For 14 crystals of space group R-3m, volume per atom and density were calculated with LDA, using VASP 6.6.1. The results are tabulated below. Atomic masses were taken from the formulas. They are not calculation output.

| crystal | volume per atom (Å³) | mean atomic mass (u) | density (g/cm³) |
|---|---|---|---|
| KNaCl2 | 23.98 | 33.25 | 2.30 |
| Si | 18.92 | 28.09 | 2.46 |
| SrMg | 35.61 | 55.96 | 2.61 |
| Na2BrCl | 22.32 | 40.33 | 3.00 |
| MgO2 | 9.51 | 18.77 | 3.28 |
| RbLuS2 | 24.44 | 81.14 | 5.51 |
| Ti7Mo | 15.73 | 53.88 | 5.69 |
| Sn | 29.69 | 118.71 | 6.64 |
| In2Ni3S2 | 15.13 | 67.12 | 7.37 |
| CuO | 8.78 | 39.77 | 7.52 |
| ZrIn | 21.50 | 103.02 | 7.96 |
| Al5Os3 | 13.94 | 88.20 | 10.51 |
| PtTe | 22.03 | 161.34 | 12.16 |
| CuPt | 13.12 | 129.31 | 16.37 |

A higher mean atomic mass generally goes with a higher density, though not in every case. RbLuS2 and CuO break the pattern. Mean atomic mass: 81.14 u for RbLuS2, 39.77 u for CuO. Density: 5.51 g/cm³ for RbLuS2, 7.52 g/cm³ for CuO, so the density of RbLuS2 is lower.

Why RbLuS2 is less dense than CuO even with heavier atoms: each atom of RbLuS2 has 24.44 Å³, each atom of CuO only 8.78 Å³. As density is mean atomic mass over volume per atom, that accounts for it. Density ranges from 2.30 g/cm³ for KNaCl2 to 16.37 g/cm³ for CuPt.